For 8 crystals that contain antimony, the elastic constant C13, maximum zone-centre phonon frequency without LO shift and estimated Vickers hardness were calculated with PBEsol using VASP. The results are tabulated below.

| crystal | structure | C13 (GPa) | max. phonon at Γ, no LO shift (cm⁻¹) | estimated Vickers hardness (GPa) |
|---|---|---|---|---|
| Al2GaInSb4 | R3m | 27 | 319.4 | 3.94 |
| In5Sb3As2 | R3m | 28 | 205.3 | 3.20 |
| GaIn2Sb2As | P3m1 | 29 | 211.1 | 3.50 |
| Al4Sb3As | P3m1 | 29 | 351.0 | 4.44 |
| In4Sb3As | P-4m2 | 36 | 195.4 | 3.25 |
| Al2GaIn3Sb6 | P-4m2 | 37 | 314.2 | 3.70 |
| In4SbAs3 | I-42m | 41 | 214.4 | 3.72 |
| InB4Sb4P | I-4 | 58 | 647.4 | 10.31 |

The table showed a tendency for the estimated Vickers hardness to be higher in crystals whose maximum zone-centre phonon frequency without LO shift was higher. One case ran the other way: In5Sb3As2, with the higher maximum zone-centre phonon frequency without LO shift (205.3 cm⁻¹ against 195.4 cm⁻¹ for In4Sb3As), had an estimated Vickers hardness of 3.20 GPa, lower than the 3.25 GPa of In4Sb3As.

The maximum zone-centre phonon frequency without LO shift was highest for InB4Sb4P (647.4 cm⁻¹) and lowest for In4Sb3As (195.4 cm⁻¹). Averaged over the 5 crystals that contain arsenic, the maximum zone-centre phonon frequency without LO shift was 235.4 cm⁻¹, against 427.0 cm⁻¹ for the rest.